Below are 10 films that contain tellurium. For each, the table gives minimum direct gap and electron affinity as calculated with PBEsol in VASP 6.6.1.

| crystal | crystal structure | film | minimum direct gap (eV) | electron affinity (eV) |
|---|---|---|---|---|
| MgZn2Hg2Te5(100) | I-4m2 | 4.5 Å | 1.5 | 3.648 |
| Pb5TeSe4(110) | C2/m | 8.2 Å | 0.9 | 3.754 |
| AgSbTe2(11-20) | R-3m | 4.3 Å | 0.7 | 3.633 |
| ZnHg3Te2Se2(010) | Cm | 6.6 Å | 0.9 | 4.252 |
| SnPb4TeSe4(11-20) | R3m | 4.3 Å | 1.3 | 3.384 |
| PdPtTe2(11-20) | R3m | 4.0 Å | 0.4 | 4.940 |
| LiGaTe2(11-20) | R3m | 8.7 Å | 1.0 | 4.250 |
| SnPbTeS(11-20) | R3m | 6.5 Å | 0.5 | 4.059 |
| AgIrTe4(010) | P2_1/c | 6.6 Å | 0.3 | 4.494 |
| Pb2TeS(010) | C2/m | 4.4 Å | 1.6 | 3.352 |

Electron affinity ranges from 3.352 eV for Pb2TeS(010) to 4.940 eV for PdPtTe2(11-20). A larger electron affinity mostly goes with a smaller minimum direct gap in this table. LiGaTe2(11-20) goes against this: its electron affinity is larger than that of AgSbTe2(11-20) (4.250 eV against 3.633 eV), yet its minimum direct gap is larger (1.0 eV against 0.7 eV). For MgZn2Hg2Te5(100) and AgSbTe2(11-20), the electron affinity is close (3.648 eV, 3.633 eV). The minimum direct gap is 1.5 eV for MgZn2Hg2Te5(100) and 0.7 eV for AgSbTe2(11-20).